The effective electron mass, minimum direct gap and effective hole mass of crystals that contain cadmium

For 6 crystals that contain cadmium we have calculated the effective electron mass, minimum direct gap and effective hole mass with WC, using SIESTA, and the results are collected in the following table. All crystal structures were first relaxed with a different method, namely PBEsol, and then used in these calculations. One column stands apart: the mean atomic mass is fixed by the formula and is not a result of the calculations.

| crystal | structure | mean atomic mass (u) | electron mass (mₑ) | minimum direct gap (eV) | hole mass (mₑ) |
|---|---|---|---|---|---|
| MgZn2CdO4 | P3m1 | 41.4 | 0.15 | 0.5 | 0.53 |
| Zn4CdSe5 | R3m | 76.9 | 0.09 | 1.0 | 0.31 |
| Ga2CdGeN4 | I-4 | 47.6 | 0.13 | 1.0 | 0.30 |
| Cs2CdPbCl6 | P4/mmm | 79.8 | 0.37 | 2.3 | 0.24 |
| MgCd4Te2Se3 | R3m | 96.6 | 0.07 | 0.4 | 0.21 |
| ZnCdHgTe3 | Imm2 | 126.9 | 0.04 | 0.4 | 0.09 |

A larger minimum direct gap mostly goes together with a larger effective electron mass in this table, although some crystals depart from this. The tendency does not hold for Zn4CdSe5 and MgZn2CdO4. Here the crystal with the larger minimum direct gap, Zn4CdSe5 (1.0 eV against 0.5 eV), has the smaller effective electron mass: 0.09 mₑ against 0.15 mₑ. Of all the crystals in the table, Cs2CdPbCl6 has the largest effective electron mass, 0.37 mₑ, and ZnCdHgTe3 the smallest, 0.04 mₑ.